Here we report the ionisation energy and minimum direct gap for 13 films that contain potassium, all calculated with PBEsol using VASP.

```
crystal	crystal structure	film	ionisation energy (eV)	minimum direct gap (eV)
KVSe2(001)	C2/c	5.2 Å	4.0	0.229
KAg2SbTe4(100)	I-42m	18.3 Å	4.6	0.394
KNa3O2(111)	–	13 Å, K at the surface	1.6	0.550
K3Ag2Bi5S10(11-20)	–	10 Å, Ag at the surface	5.3	0.835
CsKS(110)	half-Heusler	8.2 Å	3.3	1.776
K2In3I5(001)	–	12 Å, K at the surface	4.4	2.006
RbKH2(001)	–	11 Å, Rb at the surface	3.2	3.079
K2HBrO(100)	P2_1/m	12.6 Å	4.5	3.391
KTcO4(001)	I4_1/a	9.4 Å	7.7	3.410
CsKBr2(11-20)	–	7 Å, Cs at the surface	5.4	3.893
KI(001)	rock salt	14.0 Å	5.7	3.961
KNa2F3(001)	–	8 Å, Na at the surface	6.6	4.834
K2MgCl4(100)	I4/mmm	9.8 Å	6.3	4.891
```

- KVSe2(001) shows the smallest minimum direct gap (0.229 eV), while K2MgCl4(100) shows the largest (4.891 eV).
- In most cases, a crystal whose ionisation energy is higher also has a larger minimum direct gap.
- KAg2SbTe4(100) breaks the pattern relative to RbKH2(001). Its ionisation energy is higher (4.6 eV against 3.2 eV), while its minimum direct gap is smaller (0.394 eV against 3.079 eV).
- K3Ag2Bi5S10(11-20) and CsKBr2(11-20) match closely in ionisation energy (5.3 eV against 5.4 eV) and still differ clearly in minimum direct gap (0.835 eV against 3.893 eV).